For 11 crystals that contain aluminium, the Fermi velocity and maximum atomic spin moment were obtained from LAK calculations carried out in VASP 6.6.1, and the results are compiled below. Structural relaxation was performed separately, using PBEsol, before the properties were computed.

| crystal | structure | mean Fermi velocity (×10⁵ m/s) | max. spin moment of an atom (μB) |
|---|---|---|---|
| AlFe2Co | P4/mmm | 2.9 | 2.6 |
| AlCo2Mo | Heusler | 3.0 | 1.4 |
| AlNi3 | P-6m2 | 3.3 | 0.9 |
| AlFePtRh | Pmmm | 3.5 | 3.4 |
| AlCoNiRh | I-4m2 | 3.6 | 1.9 |
| AlCo3 | P-6m2 | 3.7 | 2.0 |
| TiAlCoIr | Pmmm | 4.1 | 1.4 |
| LaMnAl2 | P4/mmm | 4.2 | 3.3 |
| AlCo | R-3m | 4.7 | 1.6 |
| AlGaCoPd | P4mm | 7.1 | 1.1 |
| AlCo2Ru | Heusler | 8.8 | 1.7 |

The upper end of the maximum atomic spin moment range is occupied by AlFePtRh (3.4 μB) and the lower end by AlNi3 (0.9 μB). For the crystals considered here, maximum atomic spin moment and Fermi velocity vary largely independently of each other. The 8 crystals that contain cobalt show a mean maximum atomic spin moment of 1.7 μB, compared with 2.5 μB for the remaining ones.